This table collects the calculated formation energy, elastic constant C11 and mean nearest-neighbour distance of 8 crystals of space group P3m1. UPET serves for all calculations, which use PET-MAD-S 1.6.

```
crystal     formation energy (eV/atom)  C11 (GPa)  mean nearest-neighbour distance (Å)
Hf2TiC2N                        −1.416        463                               2.2317
Al6PN5                          −1.336        275                               1.9220
Ta2W2MoN5                       −0.669        484                               2.1749
GaBN2                           −0.594        404                               1.6543
Ga5InAs2N4                      −0.262        171                               2.0461
Hg6Se5S                         −0.248         67                               2.6561
Si5Ge6Sn                         0.060        134                               2.4239
Ru3SiGe4                         0.074        167                               2.4158
```

With 484 GPa, Ta2W2MoN5 reaches the highest elastic constant C11 of the set. Hg6Se5S marks the other end with 67 GPa. A higher elastic constant C11 mostly goes with a lower formation energy in this set. The trend does not hold for Ru3SiGe4 and Hg6Se5S. Although the elastic constant C11 of Ru3SiGe4 is higher (167 GPa against 67 GPa), its formation energy is higher (0.074 eV/atom against −0.248 eV/atom). The 5 crystals that contain nitrogen have a mean elastic constant C11 of 359 GPa, and the remaining ones a mean elastic constant C11 of 123 GPa.

These calculations do not show whether all of these crystals can be made, and some of them exist only on paper.